For 11 crystals of three elements, we calculated the density, bulk modulus and shear modulus with PBE+U, using VASP. The results are collected in the table.

\begin{tabular}{lrrrr}
\hline
crystal & structure & density (g/cm³) & bulk modulus (GPa) & shear modulus (GPa) \\
\hline
TaFeSb & half-Heusler & 11.5 & 176.9 & 88.1 \\
LuNiP & half-Heusler & 8.9 & 117.7 & 46.5 \\
NbFeSb & half-Heusler & 8.6 & 167.4 & 78.8 \\
HfSnO3 & cubic perovskite & 8.1 & 167.4 & 82.7 \\
Ce3ZrO8 & P4/mmm & 6.7 & 193.8 & 73.7 \\
ZrSnO3 & cubic perovskite & 5.9 & 157.4 & 73.4 \\
W2MoO9 & Cmmm & 5.5 & 170.4 & 109.1 \\
WMoO6 & Amm2 & 5.4 & 118.6 & 55.2 \\
CsMgF3 & cubic perovskite & 4.6 & 62.8 & 36.2 \\
CsCaF3 & cubic perovskite & 4.0 & 47.4 & 26.8 \\
K2LiSb & Cmcm & 2.4 & 14.4 & 8.2 \\
\hline
\end{tabular}

On the whole, the density rises with the bulk modulus: where the bulk modulus is higher, the density is mostly higher too. Not every pair fits. Take W2MoO9 (bulk modulus 170.4 GPa, density 5.5 g/cm³) and LuNiP (bulk modulus 117.7 GPa, density 8.9 g/cm³): W2MoO9 has the higher bulk modulus, yet its density is lower. Of all crystals in the table, TaFeSb has the highest density (11.5 g/cm³), and K2LiSb has the lowest density (2.4 g/cm³).